Calculations with tblite 0.8.0 at the GFN1-xTB level furnish the mean nearest-neighbour distance, shear modulus and density of the 13 crystals of space group R3m collected in the following table. The mean atomic mass requires no calculation, being determined by the composition.

```
crystal      mean nearest-neighbour distance (Å)  mean atomic mass (u)  shear modulus (GPa)  density (g/cm³)
Al3In2P5                                   2.427                    47                 30.4            3.307
Al3Ga2As2P3                                2.411                    46                 34.4            3.486
Si5GeSn2                                   2.447                    56                 28.4            3.806
Si3Ge7                                     2.476                    59                 37.3            4.168
AlIn4P5                                    2.523                    64                 26.4            4.188
Al2Ga5As5P2                                2.443                    60                 31.7            4.342
B5SbAsP3                                   2.005                    34                119.3            4.370
HfSi4C5                                    1.952                    35                 44.3            4.746
Al2Ga3SbAs4                                2.476                    68                 23.6            4.746
Ga7SbAs5P                                  2.494                    73                 26.7            4.915
AlGa3SbAs3                                 2.476                    73                 23.5            4.918
Ga6BiPO14                                  1.812                    40                 32.4            5.329
In4BiAsP2                                  2.650                   101                 15.9            5.532
```

The shear modulus ranges from 15.9 GPa for In4BiAsP2 to 119.3 GPa for B5SbAsP3. The shear modulus and the mean atomic mass broadly move in opposite directions: where the one is higher, the other is usually lower. Compare Si3Ge7 with Al3In2P5: the shear modulus is higher for Si3Ge7 (37.3 GPa, against 30.4 GPa), whereas the mean atomic mass is higher (59 u, against 47 u).